For this entry we calculated the change in volume per atom and distance to the site's neighbours of 13 point defects in crystals that contain arsenic, using PBEsol as implemented in Quantum ESPRESSO 7.5.

| crystal | crystal structure | defect | change in volume (%) | mean distance to neighbours (Å) |
|---|---|---|---|---|
| InAs | zinc blende | 12.5% Si | -2.1 | 2.47 |
| Mg4AsBr3Cl2 | P-62m | 25% Cu | -1.7 | 2.53 |
| In3Sb2As | Imm2 | 6.67% Zn | -1.7 | 2.57 |
| GaTlAsP | Pmm2 | 12.5% C, −0.75% biaxial strain in the (001) plane | -1.6 | 2.15 |
| Ca2AuAs | Immm | 25% Na, −3% biaxial strain in the (110) plane | -1.6 | 3.24 |
| BaRh2As2 | I4/mmm | Sr-doped, cell of 25 atoms | -1.2 | 3.64 |
| LaRhAs | I4_1md | 25% Si | -0.3 | 2.32 |
| Ga2In2AsP3 | Pmm2 | 16.7% Ge | 1.4 | 2.51 |
| In2AsP | P-4m2 | 6.25% Pb | 1.6 | 2.73 |
| In5AsP2N2 | I-4m2 | 20% Sn | 1.8 | 2.51 |
| Ga3SbAsP | P3m1 | 8.33% Sn | 3.0 | 2.69 |
| GaIn4As3P2 | R3m | 25% Te | 5.2 | 2.89 |
| Ga2AsN | R3m | 25% S | 9.2 | 2.52 |

The largest distance to the site's neighbours belongs to Sr-doped BaRh2As2, with 3.64 Å, and the smallest distance to the site's neighbours to GaTlAsP with 12.5% C, with 2.15 Å. We see no clear connection between the change in volume per atom and the distance to the site's neighbours in these crystals.